This table covers 9 films that contain carbon. Their surface energy, work function and mean nearest-neighbour distance were obtained from calculations with PBEsol in GPAW.

| crystal | crystal structure | film | surface energy (J/m²) | work function (eV) | mean nearest-neighbour distance (Å) |
|---|---|---|---|---|---|
| Hf2TaC3(010) | Immm | 9.1 Å | 1.88 | 3.680 | 2.21 |
| TaNbC2(010) | C2/m | 7.9 Å | 3.59 | 3.983 | 2.14 |
| Si3GeC2(100) | I-4m2 | 8.2 Å | 1.32 | 4.526 | 1.96 |
| HfTaNbC3(010) | Imm2 | 4.5 Å | 2.02 | 3.298 | 2.16 |
| Si3Ge3SnC(010) | Cm | 5.8 Å | 1.08 | 4.878 | 2.18 |
| Al2CS(11-20) | R3m | 5.2 Å | 1.44 | 4.457 | 2.00 |
| TiC(110) | rock salt | 6.1 Å | 3.87 | 3.662 | 2.02 |
| TaVC(11-20) | P3m1 | 4.5 Å | 3.61 | 3.771 | 2.01 |
| Si2GeC(11-20) | P6_3mc | 5.1 Å | 0.77 | 4.987 | 1.99 |

Crystals with a larger work function generally have a lower surface energy. Take TaNbC2(010) and Hf2TaC3(010). The work function of TaNbC2(010) is larger, 3.983 eV against 3.680 eV, but its surface energy, 3.59 J/m², is higher than that of Hf2TaC3(010), 1.88 J/m². The work function hardly distinguishes Hf2TaC3(010) from TiC(110), at 3.680 eV and 3.662 eV, whereas the surface energy differs clearly: 1.88 J/m² against 3.87 J/m².